### Maximum gap near the Fermi level, distance to the site's neighbours and change in volume per atom in a set of point defects in crystals that contain copper

This table covers 11 point defects in crystals that contain copper. For each crystal it gives the maximum gap near the Fermi level, distance to the site's neighbours and change in volume per atom. The values come from calculations with r2SCAN, run in GPAW.

<table>
<tr><th>crystal</th><th>crystal structure</th><th>defect</th><th>max. gap near the Fermi level (eV)</th><th>mean distance to neighbours (Å)</th><th>change in volume (%)</th></tr>
<tr><td>ZnCu2GeSe4</td><td>I-42m</td><td>25% Pb</td><td>0.3</td><td>2.872</td><td>10.7</td></tr>
<tr><td>SrCu2O2</td><td>I4_1/amd</td><td>25% N</td><td>1.4</td><td>1.803</td><td>1.2</td></tr>
<tr><td>Cu3AgI4</td><td>P-43m</td><td>Cd-doped, cell of 32 atoms</td><td>0.9</td><td>3.027</td><td>1.9</td></tr>
<tr><td>CuInS2</td><td>P-4m2</td><td>Br-doped, cell of 32 atoms</td><td>0.2</td><td>2.817</td><td>2.9</td></tr>
<tr><td>Cu2O</td><td>Pn-3m</td><td>12.5% N</td><td>0.8</td><td>1.806</td><td>−0.5</td></tr>
<tr><td>CdCu2SnTe4</td><td>I-42m</td><td>25% S</td><td>0.4</td><td>2.422</td><td>−8.1</td></tr>
<tr><td>GaCuSe2</td><td>I-42d</td><td>25% Mg</td><td>0.4</td><td>2.572</td><td>5.7</td></tr>
<tr><td>Zn2GaCuS4</td><td>I-42m</td><td>6.25% Br</td><td>1.3</td><td>2.622</td><td>2.7</td></tr>
<tr><td>HfCu2Te3</td><td>C2/m</td><td>Ag-doped, cell of 24 atoms</td><td>0.3</td><td>2.860</td><td>1.5</td></tr>
<tr><td>VCu3Se4</td><td>P-43m</td><td>12.5% As</td><td>0.8</td><td>2.372</td><td>0.1</td></tr>
<tr><td>TaCu3Se3S</td><td>R3m</td><td>Sn-doped, cell of 32 atoms</td><td>1.7</td><td>2.523</td><td>0.2</td></tr>
</table>

The distance to the site's neighbours ranges from 1.803 Å for SrCu2O2 with 25% N to 3.027 Å for Cd-doped Cu3AgI4. As a rule, a larger distance to the site's neighbours goes with a larger change in volume per atom in this table. Cd-doped Cu3AgI4 and GaCuSe2 with 25% Mg form an exception. Cd-doped Cu3AgI4 has the larger distance to the site's neighbours of the two, with 3.027 Å against 2.572 Å. Its change in volume per atom, however, is smaller, with 1.9 % against 5.7 %. CdCu2SnTe4 with 25% S and SrCu2O2 with 25% N form another exception. CdCu2SnTe4 with 25% S has the larger distance to the site's neighbours, at 2.422 Å against 1.803 Å. Yet its change in volume per atom is smaller, at −8.1 % against 1.2 %. ZnCu2GeSe4 with 25% Pb and Ag-doped HfCu2Te3 have nearly the same distance to the site's neighbours, 2.872 Å and 2.860 Å. Their change in volume per atom differs clearly, with 10.7 % against 1.5 %.